For 11 crystals that contain boron, band gaps were calculated with HSE03, using VASP. The results are collected below. Before these calculations, the structures were relaxed with rev-vdW-DF2. The mean atomic mass is not a calculated result. It follows from the chemical formula.

```
crystal   structure  band gap (eV)  mean atomic mass (u)
BAs        P6_3/mmc            0.0                 42.87
BN          WC type            0.0                 12.41
BSb        P6_3/mmc            0.0                 66.28
BSb           P-6m2            0.3                 66.28
GaB3P2N2      P-6m2            1.0                 24.01
AlB3PN3       P-6m2            1.1                 16.55
BN        rock salt            1.9                 12.41
AlB5N6         Amm2            3.5                 13.76
BN             Fmm2            4.4                 12.41
BN         P6_3/mmc            4.5                 12.41
BN            P-6m2            5.4                 12.41
```

In general, the mean atomic mass decreases as the band gap increases, though not in every case. The trend does not always hold. AlB3PN3 has a larger band gap than BN (WC type) (1.1 eV against 0.0 eV), yet its mean atomic mass is higher: 16.55 u compared with 12.41 u. The mean band gap is 2.7 eV among the 8 crystals that contain nitrogen and 0.1 eV among the others.